The table below lists the density and mean nearest-neighbour distance of 10 crystals that contain tantalum. I calculate all values with SevenNet-0 in SevenNet.

| crystal | structure | density (g/cm³) | mean nearest-neighbour distance (Å) |
|---|---|---|---|
| TaCu3S4 | P-43m | 4.894 | 2.3393 |
| Li3TaTe4O12 | P1 | 5.078 | 1.9203 |
| TaNbAl2O8 | Immm | 5.932 | 1.9550 |
| TaV3N4 | Pmm2 | 8.485 | 2.1066 |
| TaVGe4 | Pmc2_1 | 8.860 | 2.6111 |
| TaO2 | rutile | 9.842 | 2.0133 |
| TaW2MoP4 | Pmm2 | 10.717 | 2.4704 |
| TaNb3W4Mo4 | Cm | 13.051 | 2.7074 |
| TaW | P4/nmm | 17.736 | 2.7818 |
| TaAgPt3 | Cm | 17.843 | 2.7538 |

The mean nearest-neighbour distance is largest for TaW, at 2.7818 Å, and smallest for Li3TaTe4O12, at 1.9203 Å. I see a tendency for the density to be higher in crystals whose mean nearest-neighbour distance is larger. TaCu3S4 and TaNbAl2O8 go against this: TaCu3S4 has the larger mean nearest-neighbour distance (2.3393 Å against 1.9550 Å), yet its density is lower, 4.894 g/cm³ against 5.932 g/cm³.